Calculations with PET-OMat-S in UPET supply the density, formation energy and volume per atom of the 8 crystals that contain gallium shown below. The mean atomic mass is not a result of the calculations. It follows directly from the chemical formula.

```json
[
  {"crystal": "ZnGaHgSb2", "structure": "P2/m", "density (g/cm³)": 7.04, "formation energy (eV/atom)": 0.15, "mean atomic mass (u)": 115.8, "volume per atom (Å³)": 27.305},
  {"crystal": "Ga2SbP", "structure": "R-3m", "density (g/cm³)": 5.86, "formation energy (eV/atom)": -0.01, "mean atomic mass (u)": 73.0, "volume per atom (Å³)": 20.693},
  {"crystal": "AlGa3", "structure": "P-6m2", "density (g/cm³)": 5.29, "formation energy (eV/atom)": 0.05, "mean atomic mass (u)": 59.0, "volume per atom (Å³)": 18.532},
  {"crystal": "GaB5As6", "structure": "Cm", "density (g/cm³)": 5.14, "formation energy (eV/atom)": 0.06, "mean atomic mass (u)": 47.8, "volume per atom (Å³)": 15.435},
  {"crystal": "Ga2In2AsP3", "structure": "R3m", "density (g/cm³)": 4.57, "formation energy (eV/atom)": -0.27, "mean atomic mass (u)": 67.1, "volume per atom (Å³)": 24.385},
  {"crystal": "Ga4AsP3", "structure": "Amm2", "density (g/cm³)": 4.30, "formation energy (eV/atom)": -0.39, "mean atomic mass (u)": 55.8, "volume per atom (Å³)": 21.564},
  {"crystal": "GaSi3", "structure": "Fm-3m", "density (g/cm³)": 4.04, "formation energy (eV/atom)": 0.49, "mean atomic mass (u)": 38.5, "volume per atom (Å³)": 15.823},
  {"crystal": "Al5GaP2N4", "structure": "P31m", "density (g/cm³)": 3.25, "formation energy (eV/atom)": -0.81, "mean atomic mass (u)": 26.9, "volume per atom (Å³)": 13.734}
]
```

In general, a higher mean atomic mass is accompanied by a larger volume per atom, though the relation is not strict. An exception is found in Ga2SbP and Ga2In2AsP3. The mean atomic mass of Ga2SbP is higher (73.0 u against 67.1 u), but its volume per atom, at 20.693 Å³, is smaller than that of Ga2In2AsP3, at 24.385 Å³. The values of volume per atom lie between 13.734 Å³, found for Al5GaP2N4, and 27.305 Å³, found for ZnGaHgSb2.